Using UPET 0.3.1 with PET-MAD-S 1.6, we calculated the lattice parameter b, lattice parameter a and formation energy for 6 crystals of space group P2/m that contain nitrogen. The table shows what came out.

```
crystal     b (Å)  a (Å)  formation energy (eV/atom)
YAl2InN4     3.14   5.35                     −1.0594
Sc3GaIn2N6   3.19   5.48                     −1.0802
ZrNb2N3      3.18   5.51                     −1.3960
Zr2HfN2      3.25   5.66                     −1.5793
Ti6CN5       3.01   5.22                     −1.8568
Zr2HfN3      3.24   5.61                     −1.9602
```

- Crystals with a larger lattice parameter b mostly have a larger lattice parameter a as well.
- The tendency does not hold everywhere. Compare Sc3GaIn2N6 and ZrNb2N3: the lattice parameter b is 3.19 Å for Sc3GaIn2N6 and 3.18 Å for ZrNb2N3, while the lattice parameter a is 5.48 Å for Sc3GaIn2N6 and 5.51 Å for ZrNb2N3, so the lattice parameter a of Sc3GaIn2N6 is smaller.
- Among the crystals that contain zirconium, 3 in all, the mean lattice parameter a is 5.59 Å, while the remaining crystals average 5.35 Å.
- Zr2HfN2 has the largest lattice parameter a here, 5.66 Å, while Ti6CN5 has the smallest lattice parameter a, 5.22 Å.